## Minimum direct gap and effective hole mass for a set of crystals that contain lithium

For 9 crystals that contain lithium I computed minimum direct gap and effective hole mass at the TPSS level in VASP. The table gives the values. Before these calculations, I had relaxed the crystal structures with PBEsol. I did not calculate the mean atomic mass. It is taken from the formula of each crystal.

```
crystal           mean atomic mass (u)  minimum direct gap (eV)  hole mass (mₑ)
LiSbSe2 (P3m1)                    71.7                      0.5             0.1
KLiTa2O6 (R32)                    50.4                      2.7             2.0
Li2TaSbO6 (R3)                    41.3                      3.7             2.1
Li2NbBiO6 (R-3)                   41.2                      1.9             2.0
Li2TaNbO6 (R-3)                   38.4                      3.1             1.7
Li3BiO4 (Pmn2_1)                  36.7                      1.5             1.1
Li2TaPO6 (R3)                     32.2                      4.2             2.3
LiNb2HO6 (R3)                     29.0                      3.3             1.7
Li3SbO4 (Pmn2_1)                  25.8                      2.9             1.2
```

- As a rule, the minimum direct gap is larger where the effective hole mass is larger, though not in every case.
- An exception is KLiTa2O6: its effective hole mass (2.0 mₑ) is larger than that of Li2TaNbO6 (1.7 mₑ), yet its minimum direct gap (2.7 eV) is smaller than that of Li2TaNbO6 (3.1 eV).
- The largest value of minimum direct gap in this set, 4.2 eV, is that of Li2TaPO6. The smallest, 0.5 eV, is that of LiSbSe2.
- I separated the 4 crystals that contain tantalum from the rest. Their mean minimum direct gap is 3.4 eV, that of the rest 2.0 eV.